Using VASP 6.6.1 with PBE, we calculated the maximum atomic spin moment, volume per atom and formation energy for 14 crystals of four elements. The table shows what came out. Note for the mean atomic mass: it comes from the formula alone, not from the calculations.

\begin{tabular}{lrrrrr}
\hline
crystal & structure & max. spin moment of an atom (μB) & volume per atom (Å³) & mean atomic mass (u) & formation energy (eV/atom) \\
\hline
VAuPtSi3 & Pmc2\_1 & 0.00 & 14.9 & 87.87 & -0.400 \\
Sc3Ga2Co2P4 & P-3m1 & 0.00 & 17.3 & 46.92 & -0.822 \\
La3Co2Ni11Si2 & Cmmm & 0.32 & 14.4 & 68.69 & -0.368 \\
BaCaRu2O6 & Fm-3m & 1.27 & 12.6 & 47.55 & -1.724 \\
ZnCdNiO3 & Imm2 & 1.54 & 13.5 & 47.41 & -0.954 \\
HfNi2SnO6 & R3 & 1.58 & 11.5 & 51.06 & -1.719 \\
Ti2V2Al7Pt4 & I4/mmm & 1.65 & 16.0 & 77.79 & -0.563 \\
Sr2YCo13B2 & P6/mmm & 1.74 & 13.4 & 58.44 & -0.024 \\
V2Fe3Co6W & R3m & 1.84 & 11.4 & 67.24 & -0.088 \\
Ba2HfCrO6 & P4/mmm & 1.95 & 13.7 & 60.11 & -2.806 \\
CoNiPdPt & Cmmm & 1.95 & 13.4 & 104.78 & 0.018 \\
Mg2Zn2CoO5 & Imm2 & 2.57 & 9.8 & 31.83 & -1.716 \\
VMnGaSn2 & Cmce & 2.64 & 17.8 & 82.60 & -0.051 \\
Ti2FeCoO6 & R3 & 3.68 & 10.4 & 30.65 & -2.186 \\
\hline
\end{tabular}

Crystals with a higher formation energy mostly have a higher mean atomic mass as well. The tendency does not hold everywhere. Compare Sc3Ga2Co2P4 and Ba2HfCrO6: the formation energy is -0.822 eV/atom for Sc3Ga2Co2P4 and -2.806 eV/atom for Ba2HfCrO6, while the mean atomic mass is 46.92 u for Sc3Ga2Co2P4 and 60.11 u for Ba2HfCrO6, so the mean atomic mass of Sc3Ga2Co2P4 is lower. The mean formation energy is -1.851 eV/atom for the 6 crystals that contain oxygen and -0.287 eV/atom for those that do not. The highest formation energy belongs to CoNiPdPt (0.018 eV/atom). The lowest formation energy belongs to Ba2HfCrO6 (-2.806 eV/atom).